The table below collects the formation energy and volume per atom for 10 crystals that contain strontium, computed with revPBE in SIESTA. The mean atomic mass column isn't a calculated result, since it simply follows from the formula.

```
crystal,structure,mean atomic mass (u),formation energy (eV/atom),volume per atom (Å³)
SrCaTi2O6,Cmcm,31.9,-3.1829,12.04
BaSrO2,P4/mmm,64.2,-2.6126,20.41
Ba3Sr3Sn2S2,P-4m2,97.6,-1.1284,40.59
SrO2,Cmcm,39.9,-1.9761,18.05
Sr2HfSnO6,Fm-3m,56.8,-2.6874,14.41
Ba3Sr3Pb2S2,P-4m2,115.3,-1.1141,41.31
Sr3Mo2O7,I4/mmm,47.2,-2.4404,14.00
SrYPt4C4,F222,100.5,0.2186,14.84
Sr2TiSnO6,Fm-3m,43.8,-2.6567,13.36
BaSrTi2O6,Amm2,41.7,-3.1124,13.25
```

Nothing in the table has a formation energy above that of SrYPt4C4, 0.2186 eV/atom, or below that of SrCaTi2O6, −3.1829 eV/atom. Broadly, crystals with a larger volume per atom also have a higher formation energy, though not every pair follows this. Not every pair fits. With 20.41 Å³, BaSrO2 has a larger volume per atom than SrYPt4C4 (14.84 Å³), and still its formation energy of −2.6126 eV/atom is lower than that of SrYPt4C4, 0.2186 eV/atom. The 7 crystals that contain oxygen have a mean formation energy of −2.6669 eV/atom, and the rest a mean of −0.6746 eV/atom.

So keep in mind that some of these crystals exist only on paper. Calculations of this kind cannot say whether all of them can be made.